Maximum gap near the Fermi level and substitution energy of scandium-doped crystals: Calculated Values

This table covers 9 scandium-doped crystals. Their maximum gap near the Fermi level and substitution energy come from r2SCAN calculations run in GPAW.

```
crystal    crystal structure                      defect  max. gap near the Fermi level (eV)  substitution energy (eV)
LuVO4                 I4_1/a  Sc-doped, cell of 24 atoms                                 2.9                      0.75
CaMgF4                P4/mmm  Sc-doped, cell of 24 atoms                                 7.0                      1.78
CaH2CClO3               C2/m  Sc-doped, cell of 32 atoms                                 3.2                      0.92
BaH2                    Pnma  Sc-doped, cell of 24 atoms                                 2.3                      1.20
Ti2Si3C5                P3m1  Sc-doped, cell of 30 atoms                                 1.0                      1.52
TiGeO4               P-42_1m  Sc-doped, cell of 24 atoms                                 2.2                      1.38
Rb2NaYF6               Fm-3m  Sc-doped, cell of 40 atoms                                 7.6                      0.08
Sr2ZnN2               I4/mmm  Sc-doped, cell of 25 atoms                                 0.8                     -0.57
ZrHfO4                Pmn2_1  Sc-doped, cell of 24 atoms                                 4.3                      2.78
```

At 7.6 eV, the maximum gap near the Fermi level of Sc-doped Rb2NaYF6 is the largest in the set, and at 0.8 eV, that of Sc-doped Sr2ZnN2 is the smallest. In this table, the substitution energy and the maximum gap near the Fermi level show no clear relation.

All defects are neutral, with energies given for atoms exchanged with the pure elements.